Computed bulk modulus, density, transverse speed of sound and volume per atom for crystals of space group Pnma

Here we look at 7 crystals of space group Pnma. For each one, the bulk modulus, density, transverse speed of sound and volume per atom were computed with PET-OMat-S, using UPET, and the results are collected in the table.

```
crystal,bulk modulus (GPa),density (g/cm³),transverse speed of sound (km/s),volume per atom (Å³)
AgBiS,33.0,6.65,1.007,29.02
ZnSbS,31.3,4.63,1.561,26.20
CaCuBi,48.0,7.11,1.786,24.34
NaAgSe,39.9,5.28,1.769,21.98
ThNi,85.5,11.25,1.411,21.46
CuPSe,70.0,4.85,2.379,19.79
NiReP,253.3,12.61,2.868,12.11
```

In this table, bulk modulus and volume per atom tend to pull against each other, with a higher bulk modulus in most cases pairing with a smaller volume per atom. Not every pair follows this rule. AgBiS has a higher bulk modulus than ZnSbS (33.0 GPa against 31.3 GPa), yet its volume per atom is larger: 29.02 Å³ against 26.20 Å³. The highest bulk modulus belongs to NiReP (253.3 GPa), the lowest to ZnSbS (31.3 GPa).